## Crystals that contain copper: calculated density of states near the Fermi level and formation energy

Listed below are 7 crystals that contain copper together with their density of states near the Fermi level and formation energy, as calculated with r2SCAN using GPAW 26.7.0. The column with the mean atomic mass is derived from the formula and not from any calculation.

```
crystal     structure  DOS within 0.2 eV of the Fermi level (states/eV per atom)  mean atomic mass (u)  formation energy (eV/atom)
CaCuAs         I4_1md                                                        0.2                 59.52                      −0.878
InCu2Au2Sb       I4mm                                                        0.3                126.27                      −0.088
TiNbAl5Cu      P4/mmm                                                        0.7                 42.40                      −0.299
In2CuAuSn4      P-3m1                                                        0.3                120.62                       0.003
Cu2TeS           P3m1                                                        0.7                 71.69                      −0.151
Cu3Ge            Pmmn                                                        0.3                 65.82                       0.011
Zn2CuO3          P3m1                                                        0.5                 40.38                      −1.230
```

- With 0.011 eV/atom, the formation energy of Cu3Ge is the highest in the table. That of Zn2CuO3, −1.230 eV/atom, is the lowest.
- In general, a higher mean atomic mass goes with a higher formation energy, although the trend is not strict.
- One counterexample is InCu2Au2Sb, whose mean atomic mass of 126.27 u is higher than that of Cu3Ge (65.82 u). Its formation energy of −0.088 eV/atom is nevertheless lower than the 0.011 eV/atom found for Cu3Ge.